Calculations with rSCAN, run in GPAW, supply the density of states near the Fermi level, volume per atom and density of the 11 crystals that contain bismuth in the table. The calculations play no part in the mean atomic mass, which the formula already gives.

```
crystal	structure	DOS within 0.2 eV of the Fermi level (states/eV per atom)	mean atomic mass (u)	volume per atom (Å³)	density (g/cm³)
PtBi	NiAs type	0.5	202.03	23.060	14.548
Rh2Bi	antifluorite	0.5	138.27	19.669	11.673
PbBi	WC type	0.6	208.09	31.397	11.006
PbBi	CsCl type	0.6	208.09	31.481	10.976
PbBi	P4/mmm	0.5	208.09	31.773	10.875
LuBi	rock salt	0.1	191.97	29.825	10.688
YBi	rock salt	0.1	148.94	31.614	7.823
LaBi	rock salt	0.1	173.94	37.074	7.791
ScBi	rock salt	0.2	126.97	27.208	7.749
GaBi	zinc blende	0.1	139.35	31.980	7.236
Li4BiH4	I4/m	0.2	26.75	11.110	3.998
```

- At the top of the range in density stands PtBi with 14.548 g/cm³. At the bottom stands Li4BiH4 with 3.998 g/cm³.
- On the whole, the density grows with the density of states near the Fermi level: where the density of states near the Fermi level is higher, the density is mostly higher too.
- Compare ScBi with LuBi: the density of states near the Fermi level of ScBi, 0.2 states/eV per atom, exceeds that of LuBi, 0.1 states/eV per atom, yet the density of ScBi, 7.749 g/cm³, is lower than the 10.688 g/cm³ of LuBi.
- We also find the reverse behaviour for Li4BiH4 and YBi: the density of states near the Fermi level of Li4BiH4 (0.2 states/eV per atom) is higher than that of YBi (0.1 states/eV per atom), but the density of Li4BiH4 (3.998 g/cm³) is lower than that of YBi (7.823 g/cm³).
- Replacing one element by the next in its group moves the density up at some steps and down at others: ScBi 7.749 g/cm³, YBi 7.823 g/cm³, LaBi 7.791 g/cm³.